Using VASP with PBEsol, the degree of spin polarisation near the Fermi level and net spin moment per atom were calculated for 15 crystals that contain titanium, and the table below gives the values.

<table>
<tr><th>crystal</th><th>degree of spin polarisation (%)</th><th>net moment per atom (μB)</th></tr>
<tr><td>TiFeNi3Pd3 (P-4m2)</td><td>50.25</td><td>0.63</td></tr>
<tr><td>TiCrO3 (R-3)</td><td>1.70</td><td>0.44</td></tr>
<tr><td>TiBO3 (R-3c)</td><td>99.99</td><td>0.20</td></tr>
<tr><td>ZrTiN2 (P-6m2)</td><td>15.43</td><td>0.11</td></tr>
<tr><td>Ba2TiMnSe6 (P-3m1)</td><td>6.20</td><td>0.28</td></tr>
<tr><td>Ti3VS6 (R-3)</td><td>16.28</td><td>0.18</td></tr>
<tr><td>NaTiIN (R3m)</td><td>11.72</td><td>0.22</td></tr>
<tr><td>TiVFe2 (P4/mmm)</td><td>58.54</td><td>0.16</td></tr>
<tr><td>Ti2MnAl2FePt2 (P-4m2)</td><td>56.48</td><td>0.12</td></tr>
<tr><td>TiFeCoNi (Pmm2)</td><td>56.17</td><td>0.82</td></tr>
<tr><td>TiNiBi2Te6 (R3)</td><td>11.22</td><td>0.12</td></tr>
<tr><td>SrTiO2 (R3m)</td><td>12.11</td><td>0.25</td></tr>
<tr><td>TiCr3O6 (R3)</td><td>99.73</td><td>0.20</td></tr>
<tr><td>TiTe (rock salt)</td><td>26.66</td><td>0.27</td></tr>
<tr><td>Lu2TiAlO6 (Fm-3m)</td><td>50.18</td><td>0.06</td></tr>
</table>

The net spin moment per atom spans from 0.06 μB for Lu2TiAlO6 up to 0.82 μB for TiFeCoNi. As far as this table shows, the degree of spin polarisation near the Fermi level cannot be told from the net spin moment per atom. Averaged over the 3 crystals that contain nickel, the net spin moment per atom is 0.52 μB. For the remaining crystals the mean is 0.21 μB.